# Table of bulk modulus and formation energy for crystals that contain niobium

For 13 crystals that contain niobium, the bulk modulus and formation energy were calculated with PET-OMat-S in UPET and collected in the table below. Mean atomic masses were taken from the composition given by each formula and were not part of the calculated results.

| crystal | structure | bulk modulus (GPa) | formation energy (eV/atom) | mean atomic mass (u) |
|---|---|---|---|---|
| TiNbCu2 | Pmmm | 135.34 | 0.017 | 67 |
| TaNb3Sb2As2 | Pmm2 | 143.22 | -0.324 | 107 |
| NbCrAlC | P-6m2 | 155.42 | -0.311 | 46 |
| Hf2Nb4B4C | C2 | 196.44 | -0.582 | 71 |
| NbW2MoSi8 | Cmmm | 201.76 | -0.400 | 65 |
| NbNiPt | Imm2 | 215.91 | -0.486 | 116 |
| NbW2C3 | P6_3/mmc | 257.28 | -0.050 | 83 |
| ZrNb4AlN6 | P3m1 | 263.38 | -1.090 | 48 |
| TaNbN2 | P4/mmm | 280.97 | -0.905 | 75 |
| NbVCrN3 | P-62c | 282.12 | -0.842 | 40 |
| Ta2NbC3 | C2/c | 305.81 | -0.605 | 82 |
| Ta2NbC3 | Immm | 306.66 | -0.605 | 82 |
| TaNb3N4 | C2/c | 330.19 | -1.083 | 64 |

Crystals with a higher bulk modulus tended to have a lower formation energy. The tendency did not hold for Ta2NbC3 (Immm) and ZrNb4AlN6. With a higher bulk modulus (306.66 GPa against 263.38 GPa), Ta2NbC3 (Immm) nevertheless had the higher formation energy of the two (-0.605 eV/atom against -1.090 eV/atom). The bulk modulus ranged from 135.34 GPa for TiNbCu2 to 330.19 GPa for TaNb3N4.